## Films that contain tantalum and their calculated work function, surface energy and mean nearest-neighbour distance

The work function, surface energy and mean nearest-neighbour distance of 10 films that contain tantalum, calculated at the PBE level with VASP, are listed in the table.

| crystal | crystal structure | film | work function (eV) | surface energy (J/m²) | mean nearest-neighbour distance (Å) |
|---|---|---|---|---|---|
| TaW(010) | Cmmm | 9.2 Å | 4.8 | 2.703 | 2.747 |
| Ta2Si(101) | I4/mcm | 7.9 Å | 4.0 | 2.561 | 2.585 |
| TaPd3(100) | I4/mmm | 5.9 Å | 4.6 | 2.128 | 2.696 |
| TiTaSi4(010) | Amm2 | 3.6 Å | 4.7 | 1.968 | 2.474 |
| TaAl3(100) | I4/mmm | 9.7 Å | 4.4 | 1.964 | 2.716 |
| TiTaC2(110) | P4/mmm | 11.0 Å | 3.6 | 1.561 | 2.132 |
| TaNb2C3(001) | I4/mmm | 6.7 Å | 3.4 | 1.494 | 2.169 |
| Ta2NbC3(001) | I4/mmm | 13.5 Å | 3.7 | 1.398 | 2.185 |
| TaWO4(010) | Cmmm | 3.5 Å | 5.1 | 1.318 | 1.984 |
| Ta3WO8(010) | Cmmm | 7.1 Å | 5.0 | 1.115 | 1.965 |

As a general tendency, crystals whose surface energy is higher also have a larger mean nearest-neighbour distance. An exception is provided by Ta2Si(101) and TaAl3(100): Ta2Si(101) has the higher surface energy (2.561 J/m² against 1.964 J/m²), yet its mean nearest-neighbour distance is smaller (2.585 Å against 2.716 Å).

A mean surface energy of 1.484 J/m² is found for the 3 crystals that contain carbon, and of 1.965 J/m² for the others. Among the crystals listed, TaW(010) exhibits the highest surface energy, at 2.703 J/m², while Ta3WO8(010) exhibits the lowest, at 1.115 J/m².